What follows is a table of band gaps for 10 crystals of two elements, computed with revPBE in GPAW. The crystal structures had been relaxed with rev-vdW-DF2 before these calculations. Unlike the other columns, the mean atomic mass follows from the formula alone.

```
crystal    structure  mean atomic mass (u)  band gap (eV)
BN              Fmm2                  12.4            3.5
BN             P-6m2                  12.4            4.4
AlN         P6_3/mmc                  20.5            2.0
CoCl2      CdI2 type                  43.3            0.5
GeSe            Pnma                  75.8            0.7
PbSe     zinc blende                 143.1            0.7
PbSe            Cmcm                 143.1            0.8
PbSe       rock salt                 143.1            0.4
ReTe2           Pa-3                 147.1            0.0
ReTe2      CdI2 type                 147.1            0.0
```

Mostly, the crystals with a higher mean atomic mass show a smaller band gap. Not every crystal follows the trend. For PbSe (Cmcm) the mean atomic mass is 143.1 u, higher than the 43.3 u of CoCl2, and still its band gap (0.8 eV) is larger than that of CoCl2 (0.5 eV). For the 3 entries that contain nitrogen, the mean band gap comes to 3.3 eV. The remaining crystals average 0.4 eV.